Calculated band gaps for crystals of four elements

This table holds calculated values of band gaps for 8 crystals of four elements. The calculations used PBEsol and were run in GPAW. The mean atomic mass column is computed from the chemical formula alone. Band gaps calculated with PBEsol are usually smaller than measured ones.

| crystal | band gap (eV) | mean atomic mass (u) |
|---|---|---|
| KLaSn2Te6 (P4/mmm) | 0.00 | 118.1 |
| Zr2HfVSe8 (Amm2) | 0.00 | 87.0 |
| W3MoSi6Ge2 (Pm) | 0.00 | 80.1 |
| Zn2Cd4Se3S3 (Pm) | 0.76 | 76.1 |
| MnIn2FeCu4 (R-3m) | 0.00 | 74.3 |
| Ta3NbN4O4 (Cm) | 1.99 | 63.0 |
| Mg3Zn5Se4S4 (Pm) | 1.79 | 52.7 |
| MgSiSeC (R3m) | 0.26 | 35.8 |

The table shows a tendency for the mean atomic mass to drop as the band gap rises. An exception appears between Ta3NbN4O4 (band gap 1.99 eV, mean atomic mass 63.0 u) and MgSiSeC (band gap 0.26 eV, mean atomic mass 35.8 u). The band gap is larger for Ta3NbN4O4, but its mean atomic mass is higher.